Crystals that contain oxygen and their formation energy and density

The table lists the formation energy and density of 12 crystals that contain oxygen. All values were calculated with SevenNet-0 in SevenNet.

```
crystal    structure  formation energy (eV/atom)  density (g/cm³)
Sn2CO6          C222                     −1.1458             3.73
Zn2CuO3         P3m1                     −1.1101             5.51
Ba2LaRuO6        R-3                     −2.4139             6.28
LaYO3           P3m1                     −3.4714             5.99
SrYTiB2O7         R3                     −2.8575             2.85
KScRu2O6        Amm2                     −1.5680             5.06
TiO2          P3_221                     −3.0455             2.20
GeTeO4          Cmmm                     −1.1645             6.00
KIO4          I4_1/a                     −0.7870             3.41
YScO3            R32                     −3.5361             4.49
ZrSiO4         P-4m2                     −2.5382             4.84
Li5NbO5         C2/m                     −2.2522             3.09
```

In this table, knowing the formation energy of a crystal tells us little about its density. KIO4 has the highest formation energy here, −0.7870 eV/atom. YScO3 has the lowest, −3.5361 eV/atom. For Sn2CO6 and GeTeO4, the formation energy nearly matches, at −1.1458 eV/atom and −1.1645 eV/atom. The density clearly does not, at 3.73 g/cm³ and 6.00 g/cm³.